Below are PET-OMAD-S results for 13 crystals that contain phosphorus. The calculations were run in UPET 0.3.1 and give the Young's modulus, elastic constant C33, transverse speed of sound and mean nearest-neighbour distance of each crystal. Whether every crystal listed here can be made is not shown by these calculations. Some are known only on paper.

```
crystal      structure  Young's modulus (GPa)  C33 (GPa)  transverse speed of sound (km/s)  mean nearest-neighbour distance (Å)
AlB3P4            P3m1                  208.6     347.62                              5.47                                 2.02
LiBeP           P4/nmm                  108.7     119.27                              4.73                                 2.33
B5Sb2P3            R3m                  231.4     303.93                              4.53                                 2.00
Al2InP3           P3m1                   94.2     144.75                              3.33                                 2.39
Ga6AsPN4          P3m1                  153.2     250.37                              3.25                                 2.03
Al2Ga4As3P3       P3m1                   99.7     152.30                              3.06                                 2.39
AlGa2As2P        I-4m2                   94.7     102.84                              2.91                                 2.41
VWPC               R3m                  215.5     344.59                              2.87                                 2.17
Ga5As2P2N          R3m                  103.5     167.72                              2.84                                 2.26
GaInAsP3          P3m1                   59.1      87.93                              2.25                                 2.41
In5SbAs2P2         R3m                   64.5     101.68                              2.14                                 2.60
In6Sb2AsP3        P3m1                   59.3      97.19                              2.07                                 2.61
In3SbPN           P3m1                   52.6     123.00                              1.83                                 2.40
```

In this table, the mean nearest-neighbour distance mostly falls as the elastic constant C33 rises. A few crystals may depart from this. The trend does not hold for Al2InP3 and LiBeP. Al2InP3 has a higher elastic constant C33 than LiBeP (144.75 GPa and 119.27 GPa). Its mean nearest-neighbour distance of 2.39 Å is still larger than the 2.33 Å of LiBeP.